For 11 crystals of space group Pnnm, the volume per atom, net spin moment per atom and formation energy were calculated with PBE+U using VASP 6.6.1. The results are collected in the following table.

```
crystal,volume per atom (Å³),net moment per atom (μB),formation energy (eV/atom)
MgAl2Fe2O6,11.7,0.0,-2.51
LiVCu2O3,12.0,0.0,-1.40
CaGd2Au7Si4,19.4,0.0,-0.56
EuFe2Co2Ge2,15.2,0.1,-0.19
NaCoS2O8,13.2,0.2,-1.82
Mg2CoB2O6,9.6,0.3,-2.72
Na4FeB2O6,12.6,0.3,-2.21
CoHg2F6,15.6,0.3,-1.90
V2MnBe2O6,10.0,0.8,-2.59
GdMn4Si2,14.0,0.9,-0.43
EuW4Si2,18.8,1.0,0.05
```

The formation energy ranges from -2.72 eV/atom for Mg2CoB2O6 to 0.05 eV/atom for EuW4Si2. In most cases, a crystal with a larger volume per atom also has a higher formation energy. Comparing CaGd2Au7Si4 with EuFe2Co2Ge2 gives a counterexample. The volume per atom is larger for CaGd2Au7Si4 (19.4 Å³ against 15.2 Å³), while the formation energy is lower (-0.56 eV/atom against -0.19 eV/atom). The 3 crystals that contain silicon have a mean formation energy of -0.31 eV/atom, the remaining ones a mean of -1.92 eV/atom.